### Young's modulus, elastic constant C44, transverse speed of sound and elastic constant C11 computed for crystals of space group R3m

The table below lists the Young's modulus, elastic constant C44, transverse speed of sound and elastic constant C11 of 18 crystals of space group R3m, calculated with MACE-MPA-0 in MACE.

| crystal | Young's modulus (GPa) | C44 (GPa) | transverse speed of sound (km/s) | C11 (GPa) |
|---|---|---|---|---|
| Mg2ZnCdTe4 | 35.88 | 11.1 | 1.7 | 57.9 |
| Mn2Hg2SeS3 | 31.90 | 9.5 | 1.4 | 63.5 |
| GaAuSe2 | 22.44 | 5.0 | 1.1 | 74.6 |
| Ge2TeSe | 32.92 | 9.4 | 1.5 | 75.2 |
| Ga2In3Sb4As | 51.79 | 16.8 | 1.9 | 76.3 |
| Cd4SnTeS4 | 55.14 | 25.4 | 1.9 | 81.0 |
| InBSbAs | 55.60 | 18.6 | 1.9 | 84.9 |
| In4SbAsP2 | 54.55 | 17.6 | 2.0 | 87.3 |
| Si5Sn3 | 68.63 | 23.0 | 2.5 | 106.8 |
| SiGe7Sn2 | 75.35 | 23.7 | 2.4 | 107.6 |
| Ge9Pb | 78.45 | 25.6 | 2.3 | 109.3 |
| CaZnPt3O8 | 88.17 | 13.5 | 2.0 | 221.2 |
| ZrWSiC | 151.44 | 60.1 | 2.5 | 237.1 |
| MgScGaO4 | 167.27 | 69.0 | 3.9 | 241.6 |
| NbCrSiC | 183.28 | 80.4 | 3.4 | 242.4 |
| ZrTaSiC | 130.97 | 44.5 | 2.4 | 261.7 |
| CoNi3Pd4 | 189.05 | 66.1 | 2.6 | 287.3 |
| HfWMoC2 | 267.52 | 80.2 | 2.8 | 430.9 |

The Young's modulus ranges from 22.44 GPa for GaAuSe2 to 267.52 GPa for HfWMoC2. The elastic constant C11 tends to be higher where the Young's modulus is higher, although the trend is not strict. One departure from the trend involves Mg2ZnCdTe4 and GaAuSe2: Mg2ZnCdTe4 has the higher Young's modulus of the two (35.88 GPa versus 22.44 GPa) but the lower elastic constant C11 (57.9 GPa versus 74.6 GPa). MgScGaO4 and ZrTaSiC likewise do not follow the tendency. With 167.27 GPa, the Young's modulus of MgScGaO4 is higher than the 130.97 GPa of ZrTaSiC, but its elastic constant C11 (241.6 GPa) is lower than that of ZrTaSiC (261.7 GPa). The 4 crystals that contain carbon have a mean Young's modulus of 183.30 GPa, compared with 71.94 GPa for the remainder.